What we had here were 9 point defects in crystals that contain nitrogen, and for each of them we calculated the maximum atomic spin moment and maximum shift of a host atom with r2SCAN, using VASP 6.6.1.

```
crystal    crystal structure                                             defect  max. spin moment of an atom (μB)  max. shift of a host atom (Å)
Ti3CrN4               P4/mmm  Cr-on-Ti antisite (site 2 of 2), cell of 32 atoms                             2.693                           0.03
Al2Ga3N5                 R3m         Al vacancy (site 2 of 2), cell of 39 atoms                             0.544                           0.27
InAlN2                   R3m                       In vacancy, cell of 27 atoms                             0.542                           0.19
AlN              zinc blende                       Al vacancy, cell of 53 atoms                             0.466                           0.20
AlGaIn6N8               P3m1                   N interstitial, cell of 33 atoms                             0.447                           0.52
Si3Ge3N8                  C2          N vacancy (site 4 of 4), cell of 27 atoms                             0.212                           0.11
Al5GaN6                 P31m          N vacancy (site 2 of 3), cell of 35 atoms                             0.204                           0.06
Mg2AlIN2               I-4m2                        N vacancy, cell of 29 atoms                             0.104                           0.21
ScAlN2                P4/mmm                       Al vacancy, cell of 31 atoms                             0.085                           0.25
```

Between maximum shift of a host atom and maximum atomic spin moment we found no clear relation in this table. The N interstitial in AlGaIn6N8 stood out with the largest maximum shift of a host atom of the set, 0.52 Å, and the Cr-on-Ti antisite in Ti3CrN4 with the smallest maximum shift of a host atom, 0.03 Å.